Table of volume per atom and basal-plane lattice thermal conductivity at 300 K for crystals that contain magnesium

The volume per atom and basal-plane lattice thermal conductivity at 300 K in this table belong to 13 crystals that contain magnesium and result from calculations with PBEsol in VASP.

```
crystal     structure  volume per atom (Å³)  basal-plane lattice thermal conductivity at 300 K (W/(m K))
MgCdHgTe3        P3m1                 34.06                                                            2
MgZn3Se4         P3m1                 23.30                                                           12
K2MgF4         I4/mmm                 14.71                                                            4
CaMg2AsP         P3m1                 22.03                                                            6
MgO          wurtzite                 11.83                                                           87
MgMoN2       P6_3/mmc                  9.56                                                           67
KMgAs          P4/nmm                 26.41                                                            5
MgPb2TeSe2     I4/mmm                 27.49                                                            2
MgCdS2           P3m1                 23.69                                                           13
Mg8Se5S3       I4/mmm                 19.15                                                            6
MgZn2O3          P3m1                 11.86                                                           38
MgSnB2O6          R-3                  9.62                                                           16
MgHg2S3         I-4m2                 24.45                                                            2
```

As the basal-plane lattice thermal conductivity at 300 K rises, the volume per atom tends to fall. The tendency breaks for MgCdS2 and K2MgF4. With 13 W/(m K) against 4 W/(m K), the basal-plane lattice thermal conductivity at 300 K of MgCdS2 is higher, yet its volume per atom (23.69 Å³) is larger than that of K2MgF4 (14.71 Å³). Split the table into the 3 crystals that contain oxygen and the rest. The mean basal-plane lattice thermal conductivity at 300 K is 47 W/(m K) in the first group and 12 W/(m K) in the second.